The minimum optical phonon frequency and volume per atom of 9 crystals that contain oxygen were computed with UPET 0.3.1, using PET-MAD-S 1.6, and are shown in the following table. The mean atomic mass is given by the formula of each crystal and was not computed.

| crystal | structure | min. optical phonon at Γ (cm⁻¹) | mean atomic mass (u) | volume per atom (Å³) |
|---|---|---|---|---|
| WSbO5 | Pnma | -242.6 | 55.09 | 16.6 |
| HfMoO5 | Pmn2_1 | -125.3 | 50.63 | 14.3 |
| WMoO6 | P42_12 | -221.7 | 46.97 | 13.7 |
| Ge2SnO6 | C2/c | 87.4 | 40.00 | 13.2 |
| ZrTiO4 | P2/c | 108.2 | 33.85 | 12.9 |
| KNbO3 | cubic perovskite | -208.2 | 36.00 | 12.8 |
| HfTiO4 | I-4m2 | -145.9 | 48.39 | 12.7 |
| ZrO2 | P4_2/nmc | 68.1 | 41.07 | 11.3 |
| Li2NbSbO6 | R-3 | 102.7 | 32.45 | 10.5 |

Of the crystals in the table, ZrTiO4 has the highest minimum optical phonon frequency (108.2 cm⁻¹) and WSbO5 the lowest (-242.6 cm⁻¹). As a rule, the minimum optical phonon frequency is lower where the mean atomic mass is higher, though the rule is not strict. Compare HfMoO5 with WMoO6. The mean atomic mass of HfMoO5 is higher (50.63 u against 46.97 u), while its minimum optical phonon frequency is higher (-125.3 cm⁻¹ against -221.7 cm⁻¹), contrary to the tendency.

In the phonon table, a negative frequency stands for an imaginary one. An imaginary frequency means that the structure is not stable in this form.